Point defects in crystals that contain tellurium and their calculated density of states near the Fermi level and distance to the site's neighbours

Listed below are the density of states near the Fermi level and distance to the site's neighbours of 15 point defects in crystals that contain tellurium. The values were calculated with VASP 6.6.1 at the PBEsol level.

| crystal | crystal structure | defect | DOS within 0.4 eV of the Fermi level (states/eV per atom) | mean distance to neighbours (Å) |
|---|---|---|---|---|
| AuSbTe2 | R3m | Co-doped, cell of 28 atoms | 0.576 | 2.5116 |
| WTe2 | – | 12.5% Nb, sheet | 0.257 | 2.8146 |
| Cd2SnTeSe2 | P3m1 | P-doped, cell of 24 atoms | 0.198 | 2.7702 |
| ZrSn3Te8 | R-3m | 12.5% As | 0.608 | 2.7194 |
| PdPtTe2Se2 | P3m1 | 12.5% S | 0.389 | 2.4751 |
| PtTeSe | P2_1/m | 25% P | 0.273 | 2.4188 |
| InTe | rock salt | Se-doped, cell of 32 atoms | 0.432 | 2.9814 |
| AlAgTe2 | P3m1 | Zn-doped, cell of 36 atoms | 0.210 | 2.6477 |
| LaLuTe6 | – | 4.17% Se, sheet | 0.310 | 3.1334 |
| ReMoTe2S2 | Imm2 | 12.5% P | 0.456 | 2.3725 |
| CrTe | NiAs type | 5.56% I | 0.670 | 2.8689 |
| Al2Bi2Te3 | R-3m | Se-doped, cell of 28 atoms | 0.272 | 2.5435 |
| RuTe2 | Pa-3 | 25% In | 0.416 | 2.9471 |
| PtTe2 | CdI2 type | Br-doped, cell of 27 atoms | 0.394 | 2.7982 |
| PdPtTe2 | P2_1/m | 12.5% Ag | 0.478 | 2.7254 |

The density of states near the Fermi level and the distance to the site's neighbours of the listed crystals do not appear to be correlated in any clear way. The largest distance to the site's neighbours is found for LaLuTe6 with 4.17% Se (3.1334 Å), the smallest for ReMoTe2S2 with 12.5% P (2.3725 Å). For the 3 crystals that contain selenium, the distance to the site's neighbours averages 2.5547 Å, against 2.7553 Å for all other entries.